## Table of mean nearest-neighbour distance and density for crystals that contain phosphorus

We calculate the mean nearest-neighbour distance and density of 10 crystals that contain phosphorus with PET-OMat-S+D3(BJ), using UPET, and collect the results below. The mean atomic mass does not come from the calculations. It follows directly from the formula.

| crystal | structure | mean nearest-neighbour distance (Å) | mean atomic mass (u) | density (g/cm³) |
|---|---|---|---|---|
| BPS4 | I222 | 1.956 | 28.34 | 2.209 |
| AlP | R-3m | 2.294 | 28.98 | 2.316 |
| Al4GaP5 | Imm2 | 2.359 | 33.25 | 2.728 |
| NiPS3 | C2/m | 2.116 | 37.17 | 3.470 |
| Al4SbPS3 | P-6m2 | 2.442 | 39.65 | 3.229 |
| Al2AsP | Pm | 2.389 | 39.96 | 3.093 |
| Ca3Ag3As2P | P-62c | 2.762 | 69.41 | 5.706 |
| Ga3SbAsP | Cm | 2.439 | 72.80 | 5.086 |
| Ga3Sb2P | Imm2 | 2.462 | 80.61 | 5.223 |
| In4SbAs2P | Pmm2 | 2.626 | 95.23 | 5.402 |

Ca3Ag3As2P tops the table in mean nearest-neighbour distance with 2.762 Å. BPS4 sits at the bottom with 1.956 Å. Crystals with a larger mean nearest-neighbour distance mostly have a higher density as well.

Compare Al4GaP5 and NiPS3. The mean nearest-neighbour distance of Al4GaP5 is larger, 2.359 Å against 2.116 Å, yet its density of 2.728 g/cm³ is lower than the 3.470 g/cm³ of NiPS3. Al4SbPS3 and Ga3Sb2P agree closely in mean nearest-neighbour distance at 2.442 Å and 2.462 Å, but their densities of 3.229 g/cm³ and 5.223 g/cm³ are clearly apart.